We calculated the minimum direct gaps of 11 crystals of two elements with revTPSS, using VASP, and collected the results in the table. All structures had first been relaxed with a separate method, r2SCAN. The mean atomic mass column needs no calculation of the crystal. The formula fixes it.

| crystal | structure | mean atomic mass (u) | minimum direct gap (eV) |
|---|---|---|---|
| ZrO2 | P4_2/nmc | 41 | 4.3 |
| SnO2 | P4_2/mnm | 50 | 1.2 |
| GeO2 | Cc | 35 | 3.9 |
| Al2O3 | R-3c | 20 | 6.3 |
| MgSe | wurtzite | 52 | 3.0 |
| ZnS | R3m | 49 | 2.3 |
| Al2O3 | C2/m | 20 | 5.1 |
| Ga2O3 | Ia-3 | 37 | 2.6 |
| AlP | wurtzite | 29 | 2.6 |
| BeF2 | P3_121 | 16 | 9.1 |
| Y2O3 | Ia-3 | 45 | 4.2 |

BeF2 has the largest minimum direct gap, 9.1 eV, and SnO2 the smallest, 1.2 eV. Where the mean atomic mass is higher, the minimum direct gap is usually smaller. Not every pair follows this. For Y2O3 and AlP the mean atomic mass is 45 u and 29 u, and the minimum direct gap is 4.2 eV and 2.6 eV, so Y2O3 has the higher mean atomic mass but the larger minimum direct gap. ZrO2 is another exception: its mean atomic mass is higher than that of GeO2 (41 u against 35 u), yet its minimum direct gap is larger (4.3 eV against 3.9 eV).